## Crystals of space group Cmcm compared by minimum optical phonon frequency, shear modulus, maximum zone-centre phonon frequency without LO shift and bulk modulus

The following table brings together 7 crystals of space group Cmcm, with minimum optical phonon frequency, shear modulus, maximum zone-centre phonon frequency without LO shift and bulk modulus for each, as calculated with PET-OMat-S in the program UPET.

```
crystal   min. optical phonon at Γ (cm⁻¹)  shear modulus (GPa)  max. phonon at Γ, no LO shift (cm⁻¹)  bulk modulus (GPa)
ScRe2SiC                             74.5                   58                                   929               208.0
NaVZnO4                             -33.6                   19                                   868                72.8
BaCdSeO                             -82.3                   18                                   521                44.6
Zr3BiN                               62.5                   43                                   515               108.7
AlCoRu                               25.4                   60                                   397               182.2
WSiGe                               123.6                  137                                   360               188.4
FeNi6Pt                              96.4                   88                                   272               188.9
```

As a rule, crystals with a higher minimum optical phonon frequency here also have a higher shear modulus, though the pattern is not without exceptions. The comparison between ScRe2SiC and AlCoRu breaks the pattern. The minimum optical phonon frequency is 74.5 cm⁻¹ for ScRe2SiC and 25.4 cm⁻¹ for AlCoRu, but the shear modulus of ScRe2SiC, 58 GPa, is lower than the 60 GPa found for AlCoRu.

A negative number in this table of phonon frequencies does not describe a real vibration at all. It stands for an imaginary frequency, and it shows that the structure is not stable in this arrangement.